## Log entry, crystals of space group P1: volume per atom and density

This table holds the volume per atom and density for 10 crystals of space group P1. None of it is measured: the numbers were computed with PET-MAD-S 1.6, using UPET. The mean atomic mass column is taken from the formula, not from any of the runs.

```
crystal       volume per atom (Å³)  mean atomic mass (u)  density (g/cm³)
BPO4                          10.0                 17.63              2.9
Al5Ga3P4N4                    15.0                 32.75              3.6
Si6Ge3Sn2C                    20.7                 52.99              4.3
Be2SiSnSbAs3                  21.9                 63.92              4.8
Si3Ge5SnPb                    24.5                 77.33              5.2
Cu2HgSiTe3Se                  26.8                102.19              6.3
GaIn3Te3S                     27.3                103.63              6.3
In10SbAs6P3                   28.2                 90.62              5.3
Zn2Cd2SnTe5                   33.7                111.23              5.5
Sn2Sb2Te5                     34.1                124.33              6.1
```

If we take only the 4 crystals that contain tellurium, the density averages 6.0 g/cm³. Over the remaining crystals it averages 4.3 g/cm³. On the whole, the density goes up as the mean atomic mass goes up. Expect some exceptions. Take Zn2Cd2SnTe5 (mean atomic mass 111.23 u, density 5.5 g/cm³) and Cu2HgSiTe3Se (mean atomic mass 102.19 u, density 6.3 g/cm³). The first has the higher mean atomic mass, but its density is lower, which goes against the trend. The volume per atom of Zn2Cd2SnTe5 is 33.7 Å³, against 26.8 Å³ for Cu2HgSiTe3Se. That is why Zn2Cd2SnTe5 is the less dense of the two even though its atoms are heavier, as density is mean atomic mass divided by volume per atom.